### The net spin moment per atom, work function and density of states near the Fermi level of films with (001) faces

The following table contains the net spin moment per atom, work function and density of states near the Fermi level of 14 films with (001) faces. These values were obtained by calculation with PBE, run in SIESTA 5.4.2. Relaxation of the crystal structures had been carried out beforehand with PBEsol.

| crystal | crystal structure | film | net moment per atom (μB) | work function (eV) | DOS within 0.2 eV of the Fermi level (states/eV per atom) |
|---|---|---|---|---|---|
| Fe(001) | bcc | 12.5 Å | 2.41 | 3.41 | 1.111 |
| FeCo(001) | Imma | 7.9 Å | 2.23 | 4.66 | 0.740 |
| MnFe2(001) | Fmmm | 11.9 Å | 1.77 | 4.60 | 1.174 |
| Co(001) | Fd-3m | 7.5 Å | 1.74 | 4.10 | 1.170 |
| Fe2C(001) | Pnnm | 5.6 Å | 1.25 | 4.15 | 0.822 |
| CrSb2(001) | Pnnm | 4.7 Å | 1.14 | 3.90 | 0.457 |
| Co2Pd3(001) | – | 10 Å, Co at the surface | 1.00 | 4.00 | 1.249 |
| CoCu(001) | P2/m | 18.2 Å | 0.81 | 4.75 | 0.843 |
| Ni(001) | – | 9 Å, Ni at the surface | 0.69 | 4.69 | 1.649 |
| Ni2Pt(001) | Immm | 7.7 Å | 0.61 | 3.99 | 1.658 |
| Ni3Pd2(001) | – | 9 Å, Pd at the surface | 0.49 | 5.05 | 1.486 |
| MnAl2ReSn2(001) | P-4m2 | 12.2 Å | 0.47 | 4.33 | 0.392 |
| Sr2CrO4(001) | I4/mmm | 12.5 Å | 0.29 | 2.18 | 0.390 |
| VO2(001) | rutile | 7.0 Å | 0.20 | 4.52 | 0.429 |

No crystal in the table exceeded Fe(001) in net spin moment per atom (2.41 μB), and none fell below VO2(001) (0.20 μB). The density of states near the Fermi level and the net spin moment per atom did not appear to be related in any clear way for these crystals.